The outward shift of the neighbours and maximum shift of a host atom of point defects in crystals that contain silicon

For 11 point defects in crystals that contain silicon, the outward shift of the neighbours and maximum shift of a host atom were calculated with GFN1-xTB using tblite, and the results are collected in the table below.

| crystal | crystal structure | defect | mean outward shift of neighbours (Å) | max. shift of a host atom (Å) |
|---|---|---|---|---|
| SiGe2Sn | P3m1 | Si vacancy (next to 3 Ge and 1 Sn), cell of 31 atoms | −0.517 | 2.1 |
| Si4Ge3Sn | Cm | Si vacancy (next to 3 Si and 1 Sn), cell of 31 atoms | −0.437 | 1.3 |
| Si3Ge2SnC2 | P3m1 | C vacancy (next to 3 Si and 1 Sn), cell of 31 atoms | −0.105 | 0.8 |
| Si4PbC5 | R3m | C vacancy (site 2 of 5), cell of 29 atoms | −0.043 | 0.4 |
| Si2GeC | P-4m2 | C-on-Ge antisite, cell of 32 atoms | −0.351 | 0.4 |
| Si3Sn | R3m | Si-on-Sn antisite, cell of 28 atoms | −0.205 | 0.2 |
| SiGe7 | R3m | Ge vacancy (site 2 of 3), +1.6% biaxial strain in the (111) plane, cell of 31 atoms | −0.064 | 0.2 |
| SiC3 | R3m | C-on-Si antisite, −0.75% biaxial strain in the (0001) plane, cell of 28 atoms | −0.207 | 0.2 |
| Si2GeN4 | Cc | Si-on-Ge antisite, cell of 28 atoms | −0.124 | 0.1 |
| Si3Ge4C | P3m1 | Ge-on-Si antisite (site 3 of 3), cell of 32 atoms | 0.024 | 0.0 |
| Si5Ge6Sn | Pm | Ge-on-Si antisite (site 4 of 5), cell of 24 atoms | 0.031 | 0.0 |

Crystals with a larger maximum shift of a host atom tend to have a smaller outward shift of the neighbours, although the relation is not strict. The C vacancy in Si3Ge2SnC2 departs from this tendency: its maximum shift of a host atom is larger than that of the C-on-Si antisite in SiC3 (0.8 Å against 0.2 Å), yet its outward shift of the neighbours is larger (−0.105 Å against −0.207 Å). A further exception is found for the C vacancy in Si4PbC5 and the Si-on-Ge antisite in Si2GeN4. Although the C vacancy in Si4PbC5 has the larger maximum shift of a host atom (0.4 Å against 0.1 Å), its outward shift of the neighbours of −0.043 Å is larger than that of the Si-on-Ge antisite in Si2GeN4, which is −0.124 Å. The largest outward shift of the neighbours in the table belongs to the Ge-on-Si antisite in Si5Ge6Sn, at 0.031 Å, while the smallest is that of the Si vacancy in SiGe2Sn, at −0.517 Å.